# Point defects in crystals that contain niobium: distance to the site's neighbours, density of states near the Fermi level and change in volume per atom

The table below lists 9 point defects in crystals that contain niobium. For each crystal it gives the distance to the site's neighbours, density of states near the Fermi level and change in volume per atom. All values were calculated with PBEsol in Quantum ESPRESSO.

| crystal | crystal structure | defect | mean distance to neighbours (Å) | DOS within 0.4 eV of the Fermi level (states/eV per atom) | change in volume (%) |
|---|---|---|---|---|---|
| Sr2TiNbO6 | I4/m | 12.5% Y | 2.7135 | 0.25 | −0.8 |
| Nb2PC | P6_3/mmc | 12.5% As | 2.6094 | 0.34 | 0.7 |
| NbN | WC type | 5.56% Zn | 2.2983 | 0.24 | −0.2 |
| Nb6C5 | C2/m | 20% O | 2.2826 | 0.45 | −0.6 |
| Ti3Nb3Al2C4 | P-3m1 | 16.7% Hf | 2.2785 | 0.32 | 1.7 |
| TaNb3C2N2 | Pm | 25% B | 2.2591 | 0.57 | 1.4 |
| NbMoN2 | Pmm2 | 12.5% C | 2.1904 | 0.32 | 0.4 |
| TaNbC | P3m1 | 11.1% V | 2.0899 | 0.40 | −1.2 |
| TaNbN2 | P-6 | 16.7% W | 1.9933 | 0.19 | −0.4 |

The density of states near the Fermi level is highest for TaNb3C2N2 with 25% B. Its value is 0.57 states/eV per atom. The density of states near the Fermi level is lowest for TaNbN2 with 16.7% W. Its value is 0.19 states/eV per atom. The density of states near the Fermi level and the change in volume per atom do not follow each other in any clear way. Knowing one does not tell you the other in this table. Some crystals contain carbon. There are 5 of them. On average, their density of states near the Fermi level is 0.42 states/eV per atom. For the others, the average is 0.25 states/eV per atom.